Band gap and density across crystals of space group R3m that contain chlorine

This table covers 12 crystals of space group R3m that contain chlorine. Its columns give the band gap and density, computed with PBEsol using the unnamed plane-wave code.

| crystal | band gap (eV) | density (g/cm³) |
|---|---|---|
| Cd2AsCl | 0.000 | 4.835 |
| LiScNCl | 3.510 | 3.054 |
| CsClO3 | 5.196 | 3.683 |
| Pb2ClF3 | 3.847 | 6.819 |
| Sr2ClF3 | 5.895 | 3.784 |
| K2BrClO6 | 4.318 | 2.868 |
| Au2AsCl | 0.000 | 9.172 |
| RbClO3 | 5.102 | 3.195 |
| Au2PCl | 0.000 | 8.844 |
| KClO3 | 5.001 | 2.465 |
| Au2SbCl | 0.000 | 9.019 |
| Cd2SbCl | 0.000 | 4.911 |

Go down a group with one element: KClO3 5.001 eV, RbClO3 5.102 eV, CsClO3 5.196 eV. The band gap climbs steadily along the way. Now compare the band gap with the density. Crystals whose band gap is larger mostly have a lower density. This is a tendency, not a strict rule. Compare Sr2ClF3 with K2BrClO6. The band gap is 5.895 eV for Sr2ClF3 and 4.318 eV for K2BrClO6. The density is 3.784 g/cm³ for Sr2ClF3 and 2.868 g/cm³ for K2BrClO6. So here the trend breaks, since the density of Sr2ClF3 is higher. Likewise for CsClO3 compared with LiScNCl. The larger band gap belongs to CsClO3, with 5.196 eV against 3.510 eV. Its density should then follow the tendency. Instead it is higher, with 3.683 g/cm³ against 3.054 g/cm³ for LiScNCl. Look at the 3 crystals that contain gold. On average their band gap is 0.000 eV. For the rest it is 3.652 eV.